Using the unnamed code and r2SCAN, the surface energy and band gap were calculated for 10 films that contain cadmium. The results are tabulated below.

```json
[
  {"crystal": "MgZn2Cd2Te5(11-20)", "crystal structure": "R3m", "film": "8.9 Å", "surface energy (J/m²)": 0.27, "band gap (eV)": 2.190},
  {"crystal": "Cd2SeS(110)", "crystal structure": "I-42d", "film": "6.3 Å", "surface energy (J/m²)": 0.44, "band gap (eV)": 2.012},
  {"crystal": "Cd3Hg2Se2S3(11-20)", "crystal structure": "R3m", "film": "4.3 Å", "surface energy (J/m²)": 0.27, "band gap (eV)": 1.913},
  {"crystal": "CdSiP2(110)", "crystal structure": "I-42d", "film": "6.0 Å", "surface energy (J/m²)": 0.82, "band gap (eV)": 0.849},
  {"crystal": "CdO(001)", "crystal structure": "rock salt", "film": "9.4 Å", "surface energy (J/m²)": 0.77, "band gap (eV)": 0.294},
  {"crystal": "Na2CdSi(110)", "crystal structure": "F-43m", "film": "12.3 Å", "surface energy (J/m²)": 0.39, "band gap (eV)": 0.000},
  {"crystal": "CdCN2(10-10)", "crystal structure": "R-3m", "film": "4.1 Å", "surface energy (J/m²)": 1.03, "band gap (eV)": 0.000},
  {"crystal": "NbCd3(111)", "crystal structure": "Cu3Au type", "film": "12.2 Å", "surface energy (J/m²)": 1.48, "band gap (eV)": 0.000},
  {"crystal": "Mg2CdO3(10-10)", "crystal structure": "P-3m1", "film": "10.8 Å", "surface energy (J/m²)": 2.60, "band gap (eV)": 0.000},
  {"crystal": "ZnCd3O4(010)", "crystal structure": "C2/m", "film": "8.2 Å", "surface energy (J/m²)": 1.46, "band gap (eV)": 0.000}
]
```

Crystals with a higher surface energy tend to have a smaller band gap, although the trend is not without exceptions. One departure concerns CdSiP2(110) and Na2CdSi(110). The surface energy is 0.82 J/m² for CdSiP2(110) and 0.39 J/m² for Na2CdSi(110), while the band gap is 0.849 eV and 0.000 eV respectively, so the band gap of CdSiP2(110) is larger despite the higher surface energy. Of the crystals in the table, 3 contain oxygen. Their mean band gap is 0.098 eV, while that of the rest is 0.995 eV.